Overview of the calculated band gaps of crystals of space group Imm2

Calculations with LDA, carried out in SIESTA, provided the band gaps of the 8 crystals of space group Imm2 given in the table. The structures used here were obtained from a previous relaxation with PBE. Unlike the other columns, the mean atomic mass is not obtained from the calculations but from the formula of each crystal.

```
crystal,mean atomic mass (u),band gap (eV)
BaTiAl2O6,34,2.03
BaZrAl2O6,38,3.20
SiGeSn2O8,39,1.08
BaHfAl2O6,47,3.76
TiTaN2,64,0.00
Hf2Ti2WN5,71,0.00
In5Sb2As3,104,0.00
CuAuSn2,124,0.00
```

In general, a larger band gap is accompanied by a lower mean atomic mass. Counter to this tendency, the mean atomic mass of BaHfAl2O6 (47 u) is higher than that of BaTiAl2O6 (34 u), even though the band gap of BaHfAl2O6 is larger (3.76 eV vs 2.03 eV).

The 3 crystals that contain aluminium have a mean band gap of 3.00 eV, whereas the mean for the remaining crystals is 0.22 eV. The band gap increases steadily in the series BaTiAl2O6 2.03 eV, BaZrAl2O6 3.20 eV, BaHfAl2O6 3.76 eV, where a single element is replaced by successively heavier members of its group.